The table lists the density, net spin moment per atom and mean nearest-neighbour distance of 14 crystals of space group Fm-3m, calculated with PBEsol in GPAW. The mean atomic mass is not a calculated result but follows directly from the chemical formula.

```
crystal,mean atomic mass (u),density (g/cm³),net moment per atom (μB),mean nearest-neighbour distance (Å)
Ba2TaRuO6,65,8.3,0.1,2.17
FeRu7,95,12.1,0.2,2.64
Sr2NiWO6,51,7.1,0.2,2.09
VInTl2F6,69,6.5,0.2,2.24
Li6CoCl8,26,2.5,0.2,2.48
Sr2TiMnO6,37,5.5,0.3,2.06
K3MoCl6,43,2.4,0.3,2.73
BaSrRu2O6,52,7.1,0.3,2.14
K3CoF6,29,2.9,0.4,2.21
Li7Mo,18,1.7,0.4,2.94
TaFePb2O6,75,9.7,0.5,2.15
K2FeAgF6,36,3.8,0.5,2.20
MnNi6Sn,66,9.4,0.6,2.55
TaFe3,87,11.6,1.3,2.53
```

The mean nearest-neighbour distance ranges from 2.06 Å for Sr2TiMnO6 to 2.94 Å for Li7Mo. In these crystals, the mean nearest-neighbour distance and the net spin moment per atom do not appear to be related in any clear way. The mean nearest-neighbour distance hardly distinguishes MnNi6Sn from TaFe3, at 2.55 Å and 2.53 Å, whereas the net spin moment per atom differs clearly: 0.6 μB against 1.3 μB.

These calculations do not show whether every crystal listed can actually be made. Some are known only on paper.